# Density of states near the Fermi level, substitution energy and change in volume per atom in a set of point defects in crystals that contain silicon

The density of states near the Fermi level, substitution energy and change in volume per atom tabulated here were calculated for 9 point defects in crystals that contain silicon. The calculations used PBEsol and were run in the unnamed plane-wave code.

```
crystal      crystal structure                      defect  DOS within 0.4 eV of the Fermi level (states/eV per atom)  substitution energy (eV)  change in volume (%)
NiSi                     P2_13   C-doped, cell of 32 atoms                                                      0.334                       3.8                  -1.5
Ni3PtSi4                    Pm  Ag-doped, cell of 32 atoms                                                      0.298                       2.5                   2.3
WSi2                    I4/mmm  Pd-doped, cell of 27 atoms                                                      0.175                       1.8                   0.8
Hf2SiC                  Pmn2_1  Bi-doped, cell of 32 atoms                                                      0.467                       1.0                   3.6
Hf5Si3                P6_3/mcm  Sb-doped, cell of 32 atoms                                                      0.511                       0.9                   1.5
FeSi                 CsCl type  Ga-doped, cell of 32 atoms                                                      0.275                       0.7                   0.5
Hf2Ti5NbSi8               Pmm2   Y-doped, cell of 32 atoms                                                      0.579                       0.1                   1.7
CeCo2Si2                I4/mmm   Y-doped, cell of 25 atoms                                                      1.163                      -0.6                  -0.6
Pt2Si3Sn2C3               P3m1   N-doped, cell of 40 atoms                                                      0.229                      -2.7                  -0.3
```

The density of states near the Fermi level ranges from 0.175 states/eV per atom for Pd-doped WSi2 up to 1.163 states/eV per atom for Y-doped CeCo2Si2. No clear relationship between the density of states near the Fermi level and the substitution energy emerges from this table.

The defects are neutral, and their energies are for atoms exchanged with the pure elements.